Using VASP 6.6.1 at the PBEsol level, the minimum optical phonon frequency, effective electron mass, band gap and elastic constant C44 were worked out for 9 crystals of four elements, as the table shows.

| crystal | structure | min. optical phonon at Γ (cm⁻¹) | electron mass (mₑ) | band gap (eV) | C44 (GPa) |
|---|---|---|---|---|---|
| YScIn2N4 | I-4m2 | 132.15 | 0.192 | 1.2 | 117.2 |
| CaMg2BiAs | P3m1 | 81.71 | 0.082 | 0.6 | 33.3 |
| Zn4SiGeO8 | I-4 | 90.00 | 0.287 | 2.3 | 60.9 |
| Na2SnTeO6 | R-3 | 65.03 | 0.537 | 1.3 | 58.9 |
| Na3CaLuSe4 | P-43m | 35.70 | 0.307 | 2.3 | 9.7 |
| SrAlGeH | P3m1 | 119.27 | 0.223 | 0.5 | 43.1 |
| CsGeBrCl2 | P4/mmm | -106.29 | 0.070 | 0.3 | 9.9 |
| LaAlInN3 | P3m1 | 62.23 | 0.462 | 0.5 | 46.4 |
| Zn3CdSe2S2 | R3m | 38.15 | 0.113 | 1.2 | 21.9 |

Crystals with a higher elastic constant C44 mostly had a higher minimum optical phonon frequency as well. Not every pair followed this tendency. Na2SnTeO6 had the higher elastic constant C44 (58.9 GPa against 43.1 GPa for SrAlGeH), yet its minimum optical phonon frequency was lower: 65.03 cm⁻¹ against 119.27 cm⁻¹. Where the table listed a negative phonon frequency, it was recording an imaginary one. Any imaginary frequency meant that the structure, as arranged here, was not stable.